### Calculated mean nearest-neighbour distance and elastic constant C12 for crystals of space group I4/mmm

Here we compare mean nearest-neighbour distance and elastic constant C12 for 15 crystals of space group I4/mmm. The values come from calculations with PET-OMAD-S, run in UPET.

| crystal | mean nearest-neighbour distance (Å) | C12 (GPa) |
|---|---|---|
| ZrBe12 | 2.18 | 0.16 |
| LaScSn | 3.13 | 7.57 |
| Cs2HgO2 | 2.31 | 15.34 |
| RbN2 | 1.73 | 15.88 |
| SrPd2Si2 | 2.62 | 54.32 |
| Sc4GaN5 | 2.17 | 60.44 |
| Cd2SnS3 | 2.69 | 60.52 |
| LuCu2Si2 | 2.45 | 61.09 |
| Sc3AlN4 | 2.15 | 103.68 |
| TiTaAl2 | 2.79 | 125.02 |
| Hf2TiC3 | 2.20 | 162.02 |
| Zr2Hf5C7 | 2.31 | 166.64 |
| NbPd3 | 2.74 | 175.11 |
| Hf3CN2 | 2.25 | 192.97 |
| Ta3Pt4 | 2.71 | 278.31 |

At the top of the range is LaScSn, with the largest mean nearest-neighbour distance: 3.13 Å. At the bottom is RbN2, with 1.73 Å. In this table, mean nearest-neighbour distance and elastic constant C12 show no clear relation. A similar mean nearest-neighbour distance does not mean a similar elastic constant C12. Cd2SnS3 and Ta3Pt4 show this: 2.69 Å and 2.71 Å, but 60.52 GPa and 278.31 GPa.